# How crystals that contain silver compare in Poisson's ratio, longitudinal speed of sound and transverse speed of sound

UPET 0.3.1 calculations at the PET-OMat-S+D3(BJ) level supplied the Poisson's ratio, longitudinal speed of sound and transverse speed of sound of the 9 crystals that contain silver collected here.

| crystal | structure | Poisson's ratio | longitudinal speed of sound (km/s) | transverse speed of sound (km/s) |
|---|---|---|---|---|
| NaIn2AgSe4 | Pc | 0.4018 | 3.202 | 1.3 |
| NaIn2AgSe4 | I-4 | 0.3987 | 3.217 | 1.3 |
| Ag2BiSbS4 | C2/m | 0.3569 | 3.923 | 1.9 |
| InAgHg2Te4 | I-42m | 0.3553 | 2.925 | 1.4 |
| AlAgHg2Te4 | I-42m | 0.3549 | 3.038 | 1.4 |
| TlAgHg2Te4 | I-42m | 0.3528 | 2.753 | 1.3 |
| AlGaCuAgTe4 | I-4 | 0.3472 | 3.635 | 1.8 |
| In2AgAsTe2 | I-4m2 | 0.3468 | 3.390 | 1.6 |
| Hf2AgIrSn2 | R3m | 0.3188 | 4.077 | 2.1 |

Where the transverse speed of sound is higher, the longitudinal speed of sound is usually higher too. The rule does not hold for every pair. InAgHg2Te4 has a higher transverse speed of sound than NaIn2AgSe4 (I-4) (1.4 km/s against 1.3 km/s), yet a lower longitudinal speed of sound (2.925 km/s against 3.217 km/s). Those that contain mercury, 3 in all, reach a mean longitudinal speed of sound of 2.905 km/s, while the remaining crystals average 3.574 km/s.